## Calculated Poisson's ratio, Fermi velocity and density of states near the Fermi level for elemental crystals

For 11 elemental crystals, the Poisson's ratio, Fermi velocity and density of states near the Fermi level were calculated with AM05 using VASP 6.6.1, and the results are collected in the table below.

```
crystal  structure  Poisson's ratio  mean Fermi velocity (×10⁵ m/s)  DOS within 0.2 eV of the Fermi level (states/eV per atom)
Sn             fcc           0.4445                            15.3                                                       0.53
Fe             fcc           0.2493                             3.8                                                       1.63
Li             bcc           0.3584                             8.3                                                       0.48
Ru             fcc           0.2552                             7.0                                                       1.04
Na             bcc           0.3361                            10.4                                                       0.47
Ru             hcp           0.2376                             6.6                                                       0.78
Co             hcp           0.2851                             3.5                                                       0.85
Hf          P6/mmm           0.2602                             3.7                                                       0.81
Bi           Pm-3m           0.3484                            17.0                                                       0.55
Ti          P6/mmm           0.2662                             2.4                                                       0.96
Sn          I4/mmm           0.3883                            15.4                                                       0.53
```

The Poisson's ratio ranges from 0.2376 for Ru (hcp) up to 0.4445 for Sn (fcc). Crystals with a higher density of states near the Fermi level tend, on the whole, to have a lower Poisson's ratio.

One departure from the trend involves Ti and Ru (hcp). The density of states near the Fermi level is 0.96 states/eV per atom for Ti and 0.78 states/eV per atom for Ru (hcp), whereas the Poisson's ratio is 0.2662 and 0.2376 respectively, so the Poisson's ratio of Ti is higher despite its higher density of states near the Fermi level. The comparison of Sn (fcc) with Na gives a further counter-example. The density of states near the Fermi level of Sn (fcc) is higher (0.53 states/eV per atom versus 0.47 states/eV per atom), yet its Poisson's ratio is higher, at 0.4445 as opposed to 0.3361.